**Films with (11-20) faces and their density of states near the Fermi level and work function**

Listed below are 9 films with (11-20) faces together with their density of states near the Fermi level and work function. These values were obtained from calculations with BEEF-vdW performed in VASP 6.6.1. The atomic positions and cell shapes were taken from an earlier relaxation with r2SCAN.

| crystal | crystal structure | film | DOS within 0.2 eV of the Fermi level (states/eV per atom) | work function (eV) |
|---|---|---|---|---|
| La2CoCuO6(11-20) | R-3 | 10.9 Å | 0.554 | 5.567 |
| Pd2Te3(11-20) | R-3 | 10.6 Å | 0.503 | 5.129 |
| VGe2(11-20) | P6_222 | 4.0 Å | 0.725 | 4.652 |
| Ti2CoNi2Si4(11-20) | P3m1 | 5.8 Å | 0.653 | 4.554 |
| ScInCu(11-20) | P6_3/mmc | 9.0 Å | 0.913 | 4.402 |
| TiTaCN(11-20) | R3m | 6.1 Å | 0.465 | 4.048 |
| LaAlSi2(11-20) | P-3m1 | 8.3 Å | 0.415 | 3.723 |
| Zr3NbC2N2(11-20) | R-3m | 6.4 Å | 0.486 | 3.553 |
| Zr2TaSiC4(11-20) | P3m1 | 8.5 Å | 0.298 | 3.540 |

Of the crystals in the table, ScInCu(11-20) had the highest density of states near the Fermi level, at 0.913 states/eV per atom, and Zr2TaSiC4(11-20) the lowest, at 0.298 states/eV per atom. In most cases, a larger work function was accompanied by a higher density of states near the Fermi level. This did not hold for La2CoCuO6(11-20) and ScInCu(11-20). The work function of La2CoCuO6(11-20), 5.567 eV, exceeded that of ScInCu(11-20), 4.402 eV, but the density of states near the Fermi level of La2CoCuO6(11-20) was lower, at 0.554 states/eV per atom against 0.913 states/eV per atom. Pd2Te3(11-20) and Ti2CoNi2Si4(11-20) also departed from the tendency: the work function of Pd2Te3(11-20) was larger (5.129 eV compared with 4.554 eV), but its density of states near the Fermi level (0.503 states/eV per atom) was lower than the density of states near the Fermi level of Ti2CoNi2Si4(11-20) (0.653 states/eV per atom). For the rest of the table the mean density of states near the Fermi level was 0.627 states/eV per atom, whereas for the 3 crystals that contain carbon it was 0.416 states/eV per atom.